This table holds density of states near the Fermi level and work function for 8 films that contain cobalt, all calculated in VASP at the PBE level.

| crystal | crystal structure | film | DOS within 0.2 eV of the Fermi level (states/eV per atom) | work function (eV) |
|---|---|---|---|---|
| AlCo(10-10) | R-3m | 3.9 Å | 1.0 | 4.26 |
| Co2Cu(001) | C2/m | 11.3 Å | 1.0 | 4.47 |
| CoNi2CuSi4(110) | – | 9 Å, Cu at the surface | 0.3 | 4.63 |
| CoRuSi2(110) | P4/mmm | 8.2 Å | 0.4 | 4.71 |
| Zn2CoAu(110) | P4/mmm | 6.6 Å | 0.9 | 4.75 |
| CoNi2Si6(11-20) | P-3m1 | 5.7 Å | 0.5 | 4.95 |
| CoNiB2(010) | Pmc2_1 | 7.8 Å | 0.6 | 5.00 |
| CoNiF4(010) | Cmmm | 6.7 Å | 1.1 | 6.10 |

Work function ranges from 4.26 eV for AlCo(10-10) to 6.10 eV for CoNiF4(010). In this set, work function does not follow density of states near the Fermi level in any clear way. The 4 crystals that contain nickel have a mean work function of 5.17 eV. The others average 4.55 eV.